Volume per atom and Poisson's ratio for a set of crystals of the CsCl type

Calculations with PET-MAD-S 1.6 in UPET 0.3.1 provided the volume per atom and Poisson's ratio of the 11 crystals of the CsCl type in the table.

| crystal | volume per atom (Å³) | Poisson's ratio |
|---|---|---|
| ScCd | 22.039 | 0.2705 |
| ScAg | 20.044 | 0.3001 |
| ZrOs | 17.519 | 0.3111 |
| HfOs | 17.089 | 0.2689 |
| TaW | 16.854 | 0.3599 |
| ScRu | 16.306 | 0.3140 |
| LiAg | 15.607 | 0.3558 |
| TiOs | 14.739 | 0.2999 |
| ZnPd | 13.941 | 0.4072 |
| MgNi | 13.619 | 0.3404 |
| ZnCu | 12.418 | 0.3634 |

In general, the Poisson's ratio is lower where the volume per atom is larger. An exception is TaW: its volume per atom is larger than that of TiOs (16.854 Å³ against 14.739 Å³), yet its Poisson's ratio is higher (0.3599 against 0.2999). The same deviation occurs for ScAg relative to HfOs. The larger volume per atom belongs to ScAg (20.044 Å³ vs. 17.089 Å³), but its Poisson's ratio is higher (0.3001 vs. 0.2689).